## Crystals of space group R-3m and their densities of states near the Fermi level

This table presents the densities of states near the Fermi level of 16 crystals of space group R-3m. The values were computed with LDA (VWN) using FLEUR MaX-R8.1. The crystal structures used in these calculations had previously been relaxed with PBE+D3(BJ). The mean atomic mass is obtained from the formula, not from the computational results.

<table>
<tr><th>crystal</th><th>mean atomic mass (u)</th><th>DOS within 0.2 eV of the Fermi level (states/eV per atom)</th></tr>
<tr><td>Sc2Te2Se</td><td>84.8</td><td>0.134</td></tr>
<tr><td>In3Te4</td><td>122.1</td><td>0.249</td></tr>
<tr><td>Al2Bi2Te3</td><td>122.1</td><td>0.277</td></tr>
<tr><td>Zn2N</td><td>48.3</td><td>0.279</td></tr>
<tr><td>Al2Te2Se</td><td>77.6</td><td>0.293</td></tr>
<tr><td>In2Te3</td><td>122.5</td><td>0.295</td></tr>
<tr><td>Ga2Te3</td><td>104.4</td><td>0.357</td></tr>
<tr><td>Bi3Se4</td><td>134.7</td><td>0.388</td></tr>
<tr><td>In2Bi2Te3</td><td>147.2</td><td>0.400</td></tr>
<tr><td>Ga2Te2Se</td><td>94.7</td><td>0.410</td></tr>
<tr><td>La2TeI2</td><td>131.8</td><td>0.514</td></tr>
<tr><td>TaSe2</td><td>113.0</td><td>0.533</td></tr>
<tr><td>NbSe2</td><td>83.6</td><td>0.594</td></tr>
<tr><td>NiTe</td><td>93.1</td><td>0.650</td></tr>
<tr><td>YCl</td><td>62.2</td><td>1.571</td></tr>
<tr><td>Ce2TeI2</td><td>132.3</td><td>3.385</td></tr>
</table>

The mean atomic mass and the density of states near the Fermi level show no evident connection across these crystals. The density of states near the Fermi level is highest for Ce2TeI2, with 3.385 states/eV per atom, and lowest for Sc2Te2Se, with 0.134 states/eV per atom. For Bi3Se4 the mean atomic mass is 134.7 u and for Ce2TeI2 it is 132.3 u, nearly the same value, but the density of states near the Fermi level is 0.388 states/eV per atom for the former and 3.385 states/eV per atom for the latter.